For 6 crystals of space group P-3m1, the mean nearest-neighbour distance and formation energy were calculated with r2SCAN, using VASP. The values are collected below.

| crystal | mean nearest-neighbour distance (Å) | formation energy (eV/atom) |
|---|---|---|
| CsInMo2O8 | 1.9139 | -2.1893 |
| TaNbC2 | 2.1395 | -0.5820 |
| CaAg2S2 | 2.6824 | -1.0393 |
| SbAs2Te2S | 2.8716 | 0.2062 |
| Ge2SnTe2Se | 2.9512 | -0.1083 |
| Ag3Bi2SbTe6 | 3.0481 | -0.1538 |

The formation energy is highest for SbAs2Te2S (0.2062 eV/atom) and lowest for CsInMo2O8 (-2.1893 eV/atom). As a tendency, the crystals with the larger mean nearest-neighbour distances are also those with the higher formation energies, with some exceptions. This does not hold for Ag3Bi2SbTe6 against SbAs2Te2S. With 3.0481 Å its mean nearest-neighbour distance is larger than the 2.8716 Å of SbAs2Te2S, but its formation energy is lower: -0.1538 eV/atom compared with 0.2062 eV/atom. Averaged over the 3 crystals that contain tellurium, the formation energy is -0.0186 eV/atom. Over the rest it is -1.2702 eV/atom.